Electron affinity, minimum direct gap and ionisation energy of films that contain oxygen: Calculated Values

The table lists the electron affinity, minimum direct gap and ionisation energy of 7 films that contain oxygen, calculated with BLYP in SIESTA. Structures come from a prior relaxation with PBEsol.

| crystal | crystal structure | film | electron affinity (eV) | minimum direct gap (eV) | ionisation energy (eV) |
|---|---|---|---|---|---|
| TaNO(010) | P2_1/c | 5.0 Å | 2.163 | 0.8 | 2.90 |
| YTaO4(010) | P2/c | 5.4 Å | 2.599 | 4.7 | 7.28 |
| GeSnO4(010) | Cmmm | 13.1 Å | 6.313 | 0.9 | 7.17 |
| TiO2(001) | I4_1/amd | 12.0 Å | 4.288 | 1.8 | 5.68 |
| HfO2(110) | I4_1/amd | 7.0 Å | 2.101 | 3.4 | 5.54 |
| GaCuO2(100) | Pna2_1 | 8.0 Å | 4.654 | 0.6 | 5.10 |
| Ag2O(111) | Pn-3m | 10.9 Å | 4.312 | 0.5 | 4.79 |

In most pairs, the crystal with the larger minimum direct gap also has the higher ionisation energy. Compare HfO2(110) with GeSnO4(010): the minimum direct gap is 3.4 eV against 0.9 eV, while the ionisation energy is 5.54 eV against 7.17 eV, so HfO2(110) has the lower ionisation energy despite the larger minimum direct gap. YTaO4(010) has the largest minimum direct gap, 4.7 eV, while Ag2O(111) has the smallest, 0.5 eV.